**Results for crystals of space group R3m that contain tin: density, volume per atom and formation energy**

For 6 crystals of space group R3m that contain tin, the density, volume per atom and formation energy were calculated with PBEsol using the unnamed plane-wave code. The results are tabulated below.

```
crystal   density (g/cm³)  volume per atom (Å³)  formation energy (eV/atom)
Si5Ge2Sn            3.768                 22.28                      0.0838
Si3GeSn             3.945                 23.20                      0.1081
ZrSnS3              3.985                 25.51                     -1.0192
ZrSnSe3             5.064                 29.31                     -0.7937
ZrSnTe3             5.386                 36.55                     -0.3886
GeSnC3              6.068                 12.44                      1.0347
```

The density was highest for GeSnC3 (6.068 g/cm³) and lowest for Si5Ge2Sn (3.768 g/cm³). In this table, knowing the density of a crystal said little about its formation energy. The series ZrSnS3 3.985 g/cm³, ZrSnSe3 5.064 g/cm³, ZrSnTe3 5.386 g/cm³ showed the density rising at each step down the group.